**Density of states near the Fermi level and maximum atomic spin moment for a set of point defects in crystals that contain platinum**

The density of states near the Fermi level and maximum atomic spin moment of 8 point defects in crystals that contain platinum were computed with the unnamed plane-wave code, using HSE06, and are shown in the following table. We took the crystal structures from an earlier relaxation with r2SCAN.

```
crystal  crystal structure                                      defect  DOS within 0.4 eV of the Fermi level (states/eV per atom)  max. spin moment of an atom (μB)
CoPtO2                R-3m                                    14.3% Ni                                                        0.1                              1.68
MnPt7                Fm-3m  Pt vacancy (site 1 of 3), cell of 31 atoms                                                        0.7                              4.47
MnPt3           Cu3Au type                  Al-doped, cell of 32 atoms                                                        0.5                              4.35
MnPt5P              P4/mmm                Mn vacancy, cell of 27 atoms                                                        0.4                              4.46
FePt3               P4/mmm                  Pd-doped, cell of 32 atoms                                                        0.5                              3.90
NbCo4Pt              F-43m         Pt-on-Co antisite, cell of 24 atoms                                                        0.4                              2.15
TiPt3           Cu3Au type                  Fe-doped, cell of 32 atoms                                                        0.3                              3.06
Cu3Pt           Cu3Au type                  Fe-doped, cell of 32 atoms                                                        0.2                              3.41
```

The maximum atomic spin moment ranges from 1.68 μB for CoPtO2 with 14.3% Ni to 4.47 μB for the Pt vacancy in MnPt7. If one sorts the crystals by density of states near the Fermi level, the maximum atomic spin moment mostly increases along with it: a higher density of states near the Fermi level tends to come with a larger maximum atomic spin moment.

Compare Pd-doped FePt3 with the Mn vacancy in MnPt5P. The density of states near the Fermi level of Pd-doped FePt3 is higher (0.5 states/eV per atom against 0.4 states/eV per atom), while its maximum atomic spin moment is smaller (3.90 μB against 4.46 μB), contrary to the tendency. If we separate the 3 crystals that contain manganese from the rest, their mean maximum atomic spin moment is 4.43 μB, against 2.84 μB for the rest.